# Calculated density, mean nearest-neighbour distance and formation energy of crystals with the rock-salt structure

The following table gathers 15 crystals with the rock-salt structure, together with their density, mean nearest-neighbour distance and formation energy as calculated at the MACE-MPA-0 level in MACE. The mean atomic mass is included for comparison. It follows from the formula rather than from any calculation.

```
crystal  density (g/cm³)  mean nearest-neighbour distance (Å)  mean atomic mass (u)  formation energy (eV/atom)
BiSb                8.44                                 3.19                 165.4                       0.024
CsI                 3.71                                 3.87                 129.9                      −1.684
KI                  2.99                                 3.58                  83.0                      −1.624
NiSb                8.11                                 2.64                  90.2                       0.008
FeSi                5.56                                 2.32                  42.0                       0.215
CuO                 7.00                                 2.11                  39.8                      −0.551
CaSi                1.99                                 3.05                  34.1                       0.188
NiSi                5.47                                 2.36                  43.4                       0.001
SnSb                6.80                                 3.08                 120.2                       0.000
NiC                 7.01                                 2.03                  35.4                       1.050
FeN                 6.80                                 2.04                  34.9                       0.213
CeN                 7.97                                 2.52                  77.1                      −1.552
LuBi               10.66                                 3.10                 192.0                      −0.735
TiN                 5.39                                 2.12                  30.9                      −1.778
CoH                 7.94                                 1.84                  30.0                      −0.039
```

If you plot the mean atomic mass against the mean nearest-neighbour distance, most points follow a rising trend, so a larger mean nearest-neighbour distance usually means a higher mean atomic mass. Contrary to this tendency, CaSi has a larger mean nearest-neighbour distance than FeSi (3.05 Å against 2.32 Å), while its mean atomic mass is lower (34.1 u against 42.0 u). In mean nearest-neighbour distance, SnSb and LuBi hardly differ (3.08 Å against 3.10 Å). In mean atomic mass, however, they do: 120.2 u for SnSb, 192.0 u for LuBi.